Calculated minimum direct gap and interlayer binding energy for sheets that contain sulfur

Each of the 11 sheets that contain sulfur in this table has its minimum direct gap and interlayer binding energy given, calculated with r2SCAN+D3(BJ) in GPAW.

| crystal | form | minimum direct gap (eV) | binding energy of the two layers (J/m²) |
|---|---|---|---|
| BiSbTe2S | parallel, Te over Te | 0.75 | 0.3163 |
| Bi2Te2S | parallel, Te over S | 0.94 | 0.2994 |
| GeSeS | turned 180°, Se over Se | 0.79 | 0.2957 |
| HfSeS | parallel, Se over Hf | 1.89 | 0.2838 |
| SnSeS | parallel, Se over Sn | 1.38 | 0.2581 |
| GaInS2 | parallel, S over a hollow | 1.91 | 0.2522 |
| GaS | turned 180°, S over a hollow | 2.75 | 0.2512 |
| GaInSeS | parallel, Se over a hollow | 1.73 | 0.2508 |
| In2SeS | parallel, S over a hollow | 1.65 | 0.2497 |
| Bi2S3 | parallel, S over S | 1.43 | 0.1691 |
| Al2SeS | parallel, Se over S | 2.88 | 0.1568 |

Crystals with a higher interlayer binding energy mostly have a smaller minimum direct gap. GaInS2 and Bi2S3 go against this. GaInS2 has the higher interlayer binding energy, 0.2522 J/m² to 0.1691 J/m², while its minimum direct gap of 1.91 eV is larger than the 1.43 eV of Bi2S3. HfSeS against In2SeS is another exception. HfSeS has the higher interlayer binding energy, 0.2838 J/m² against 0.2497 J/m², yet its minimum direct gap is larger: 1.89 eV against 1.65 eV.